# Density of states near the Fermi level, density and volume per atom of crystals that contain nitrogen

Calculated values of density of states near the Fermi level, density and volume per atom for 12 crystals that contain nitrogen follow. Method: PBE. Program: CP2K.

```
crystal	structure	DOS within 0.2 eV of the Fermi level (states/eV per atom)	density (g/cm³)	volume per atom (Å³)
Zr2TiN3	P-3m1	0.35	6.7	11.28
HfTiCrN3	I4mm	0.38	8.7	10.23
ZrNbN2	P-6m2	0.39	7.7	11.50
ZrPbAsN	P3m1	0.43	7.0	23.12
ZrTi4N5	Immm	0.43	5.8	10.14
NbMoN2	P-6m2	0.46	8.5	10.56
Ti2AlN	P6_3/mmc	0.47	4.3	13.24
GaSb3N4	P-43m	0.47	5.8	17.59
Ti2CdN2	P4mm	0.52	4.7	16.77
HfTaCN	P3m1	0.66	13.7	11.70
ZnNi3N	Pm-3m	0.69	7.9	10.78
Ni4N	P-43m	0.94	7.6	10.88
```

Knowing the volume per atom says little here about the density of states near the Fermi level. The volume per atom of ZnNi3N (10.78 Å³) nearly matches that of Ni4N (10.88 Å³), while the density of states near the Fermi level differs clearly, 0.69 states/eV per atom against 0.94 states/eV per atom.